# Calculated values for point defects in crystals that contain silicon: maximum shift of a host atom and defect formation energy

Each of the 15 point defects in crystals that contain silicon in the table has been treated with MACE-MPA-0 in MACE, and the maximum shift of a host atom and defect formation energy given there are the results of these calculations.

| crystal | crystal structure | defect | max. shift of a host atom (Å) | defect formation energy (eV) |
|---|---|---|---|---|
| ScInSi2O7 | C2 | In interstitial, cell of 34 atoms | 0.822 | 3.764 |
| CoNi2RuSi8 | P4/mmm | Si interstitial, cell of 25 atoms | 0.393 | 2.377 |
| ThRhSi3 | I4mm | Th interstitial, cell of 26 atoms | 1.717 | 6.486 |
| SiC | wurtzite | Si-on-C antisite, cell of 48 atoms | 0.282 | 3.584 |
| Si9Ge | I-4m2 | Ge-on-Si antisite (site 4 of 5), cell of 50 atoms | 0.036 | 0.052 |
| Si4Ge3Sn | Pmm2 | Sn vacancy, cell of 31 atoms | 0.612 | 2.066 |
| SiGeSn2O8 | P2/m | Si-on-Ge antisite, cell of 48 atoms | 0.101 | -2.543 |
| Si5Sn3 | Amm2 | Sn vacancy (next to 3 Si and 1 Sn), cell of 31 atoms | 2.139 | 1.638 |
| NbWSi4 | Cmmm | Nb-on-W antisite, cell of 36 atoms | 0.025 | -0.400 |
| OsSi | R3 | Si-on-Os antisite (13-fold site), +1% biaxial strain in the (111) plane, cell of 32 atoms | 0.204 | 0.708 |
| Si3SnC4 | P-43m | C vacancy, cell of 31 atoms | 0.495 | 1.566 |
| Si3GeO8 | P2/m | O vacancy (site 4 of 4), cell of 47 atoms | 0.218 | 6.203 |
| SiGeO4 | Cmmm | Ge-on-Si antisite, −1.5% biaxial strain in the (001) plane, cell of 24 atoms | 0.087 | 3.242 |
| Ti4Si7Ge | C2 | Ge-on-Si antisite (site 4 of 5), cell of 24 atoms | 0.065 | 0.368 |
| Hf2Si | I4/mcm | H interstitial, cell of 25 atoms | 0.046 | -0.664 |

Where the maximum shift of a host atom is larger, the defect formation energy is usually higher too. Counter to this trend, the maximum shift of a host atom of the Sn vacancy in Si5Sn3 (2.139 Å) is larger than that of the O vacancy in Si3GeO8 (0.218 Å), and yet the defect formation energy of the Sn vacancy in Si5Sn3 (1.638 eV) is lower than that of the O vacancy in Si3GeO8 (6.203 eV). Within this set, the Th interstitial in ThRhSi3 shows the highest defect formation energy and the Si-on-Ge antisite in SiGeSn2O8 the lowest. The defects are neutral, and their energies refer to atoms exchanged with the pure elements.